The table below lists the bulk modulus and elastic constant C44 of 14 crystals of three elements, as calculated with PET-OMat-S in UPET.

```
crystal,bulk modulus (GPa),C44 (GPa)
AlCuRu (I4mm),162,96.0
MgSnN2 (R-3m),149,89.9
TaNbC (P-3m1),220,74.5
Ni2CuIr3 (P3m1),243,74.4
TiCo2Hg (Heusler),155,58.1
YNbPd (I4mm),95,43.8
Cu6RhIr (P-6m2),170,43.6
InNi2Cu (P-6m2),116,34.1
ZrHfNb4 (F-43m),137,25.5
TiNiF6 (Fm-3m),89,20.9
Zn5Te3Se2 (R3m),46,19.4
AuSnSb (P2_13),72,14.4
La4Se3S (Pm-3m),67,10.4
KGeI3 (cubic perovskite),21,8.2
```

On the whole, where the elastic constant C44 was higher, the bulk modulus was higher too. This tendency did not hold for AlCuRu and Ni2CuIr3. Although AlCuRu had the higher elastic constant C44 (96.0 GPa against 74.4 GPa), its bulk modulus of 162 GPa was lower than the 243 GPa of Ni2CuIr3. In the comparison of MgSnN2 with Cu6RhIr, the tendency did not hold either. MgSnN2 reached the higher elastic constant C44 of the two (89.9 GPa versus 43.6 GPa), yet its bulk modulus (149 GPa) was lower than that of Cu6RhIr (170 GPa).